## Calculated density, lattice parameter a and formation energy of crystals of space group P-43m that contain silicon

We look at the density, lattice parameter a and formation energy of 10 crystals of space group P-43m that contain silicon. The numbers are calculated, not measured. The method is PBE, and the program is the unnamed code. The mean atomic mass follows from the formula, not from the calculations.

```
crystal         density (g/cm³)  mean atomic mass (u)   a (Å)  formation energy (eV/atom)
SiGe4Pb3                    6.5                   118  6.2251                       0.243
Si4GeSn3                    4.3                    68  5.9549                       0.142
Ta3SiGe4                    7.3                   108  5.8201                       0.868
Ti3SiGe4                    3.9                    58  5.8198                       0.434
Si3Ge4Sn                    4.3                    62  5.7482                       0.066
Mn4Al4CoNi3Si4              6.2                    42  5.6631                      −0.417
Mn4Al4Co3NiSi4              6.2                    42  5.6464                      −0.433
Si7Sn                       3.0                    39  5.6134                       0.080
SiSn3C4                     6.1                    54  4.9016                       0.564
Si4GeC3                     3.6                    28  4.6857                       0.207
```

The lattice parameter a and the mean atomic mass tend to go together. A larger lattice parameter a mostly comes with a higher mean atomic mass. Mn4Al4CoNi3Si4 and SiSn3C4 do not fit the tendency. Mn4Al4CoNi3Si4 has a larger lattice parameter a (5.6631 Å, against 4.9016 Å for SiSn3C4). Its mean atomic mass is lower all the same (42 u, against 54 u).